This table holds calculated values for 6 crystals of space group I4/mmm. It gives their density, density of states near the Fermi level and mean nearest-neighbour distance. revPBE in VASP 6.6.1 was used. Note on the mean atomic mass: it is taken from the formula. It was not calculated.

```
crystal  mean atomic mass (u)  density (g/cm³)  DOS within 0.2 eV of the Fermi level (states/eV per atom)  mean nearest-neighbour distance (Å)
Al2CoRu                  53.5             6.93                                                       0.51                               2.5483
Pt2Si                   139.4            14.50                                                       0.26                               2.4991
Ti2Pd                    67.4             6.79                                                       0.68                               2.7663
NbGe2                    79.4             7.87                                                       0.32                               2.7950
Al2CoCu                  44.1             5.79                                                       0.51                               2.5064
Al2CoIr                  76.3             9.76                                                       0.42                               2.5595
```

The mean nearest-neighbour distance is largest for NbGe2 (2.7950 Å) and smallest for Pt2Si (2.4991 Å). In this table, the mean nearest-neighbour distance does not follow the density of states near the Fermi level in any clear way.